Table of longitudinal speed of sound, bulk modulus and Young's modulus for crystals that contain indium

For 16 crystals that contain indium, the longitudinal speed of sound, bulk modulus and Young's modulus given here were calculated with MACE-MPA-0, using MACE 0.3.16.

| crystal | longitudinal speed of sound (km/s) | bulk modulus (GPa) | Young's modulus (GPa) |
|---|---|---|---|
| Al3InN4 (P-43m) | 8.470 | 186 | 251.89 |
| Sc2GaInO6 (Cm) | 6.229 | 121 | 123.51 |
| Sc3GaIn2N6 (Cm) | 6.196 | 124 | 130.40 |
| Al3InS6 (Cm) | 5.957 | 71 | 78.88 |
| GaInCu2O4 (P-3m1) | 5.579 | 129 | 118.08 |
| Ga3InP4 (Cm) | 5.560 | 77 | 99.23 |
| LiMg2InS4 (I-42m) | 5.270 | 47 | 53.20 |
| Ga2In4AsP5 (Cm) | 4.922 | 69 | 80.53 |
| InBAsP (Pm) | 4.521 | 71 | 61.21 |
| AlInSe2 (P4/mmm) | 3.695 | 45 | 52.87 |
| GaIn2Sb3 (I-4m2) | 3.596 | 44 | 51.66 |
| SrIn2SbP (P6_3mc) | 3.596 | 39 | 50.33 |
| LiInSe2 (P3m1) | 3.250 | 29 | 31.55 |
| TaInSeS (Pmc2_1) | 3.205 | 47 | 54.37 |
| In4Pd (Ccce) | 2.538 | 42 | 16.90 |
| Cs2InAuI6 (P4/mmm) | 2.361 | 18 | 20.15 |

The bulk modulus and the Young's modulus tend to rise together: a higher bulk modulus usually comes with a higher Young's modulus. For In4Pd (bulk modulus 42 GPa, Young's modulus 16.90 GPa) and LiInSe2 (bulk modulus 29 GPa, Young's modulus 31.55 GPa), the tendency fails: the higher bulk modulus belongs to In4Pd, yet its Young's modulus is lower. Among these crystals, Al3InN4 has the highest Young's modulus, at 251.89 GPa, and In4Pd the lowest, at 16.90 GPa. Averaged over the 3 crystals that contain aluminium, the Young's modulus is 127.88 GPa, compared with 68.55 GPa for the rest.